**Distance to the site's neighbours and change in volume per atom across a set of indium-doped crystals**

Here are the distance to the site's neighbours and change in volume per atom I got for 8 indium-doped crystals. All values were calculated in UPET with PET-OMAD-S.

```
crystal   crystal structure                      defect  mean distance to neighbours (Å)  change in volume (%)
Nb3Sn                 Pm-3n  In-doped, cell of 32 atoms                           2.9468                   0.0
CuAg5Sn2                 Pm  In-doped, cell of 32 atoms                           2.9049                  −0.3
ZnCdTe2                P3m1  In-doped, cell of 36 atoms                           2.8023                   0.6
Cd4Te3Se                 Pm  In-doped, cell of 32 atoms                           2.7541                   0.7
ZnCu              CsCl type  In-doped, cell of 32 atoms                           2.6208                   2.0
MoSiC2                  R3m  In-doped, cell of 28 atoms                           2.1789                   3.6
TaSiC2                 P3m1  In-doped, cell of 32 atoms                           2.1654                   2.6
AlCoO3                  R-3  In-doped, cell of 40 atoms                           2.1130                   2.9
```

The distance to the site's neighbours and the change in volume per atom tended to move in opposite directions: where the distance to the site's neighbours was larger, the change in volume per atom was mostly smaller. One exception was In-doped Nb3Sn: its distance to the site's neighbours was larger than that of In-doped CuAg5Sn2 (2.9468 Å against 2.9049 Å), yet its change in volume per atom was larger (0.0 % against −0.3 %).